The table lists the elastic constant C12 and band gap of 21 crystals that contain oxygen. We calculate all values with PBEsol in VASP 6.6.1.

```
crystal                    C12 (GPa)  band gap (eV)
ZrO2 (P4_2/nmc)               223.36            4.0
CuBO2 (I-42d)                 181.28            0.8
NiO (R-3m)                    165.71            0.7
BaW2O6 (P-31m)                155.93            0.0
ZnCdCu2O4 (P4/mmm)            154.16            0.0
Y2O3 (R-3c)                   136.95            4.4
LuGa2BiO6 (P4/mmm)            130.88            2.0
LuAl2BiO6 (Fm-3m)             130.62            2.4
ZrSiO4 (I-4m2)                120.16            3.4
MgZn5O6 (R3)                  120.03            1.1
BaZrSeO2 (P4/mmm)             119.37            1.6
In2O3 (R-3)                   119.36            1.1
CdBi2O6 (P-31m)               117.46            0.0
Mg3CuO4 (Pm-3m)               110.58            0.0
CaNbO3 (cubic perovskite)      93.37            0.0
Mg4SiSnO8 (P3m1)               78.98            2.9
AgNO3 (R3m)                    68.69            1.4
CaMoO4 (I4_1/amd)              34.42            3.7
KCuO (I4/mmm)                  27.95            1.2
TeSO6 (R-3)                    -9.85            1.3
TaNbV2O10 (P4)                -10.73            1.7
```

In this set, the band gap does not follow the elastic constant C12 in any evident way. The elastic constant C12 ranges from -10.73 GPa for TaNbV2O10 to 223.36 GPa for ZrO2.

PBEsol usually underestimates band gaps relative to measurement.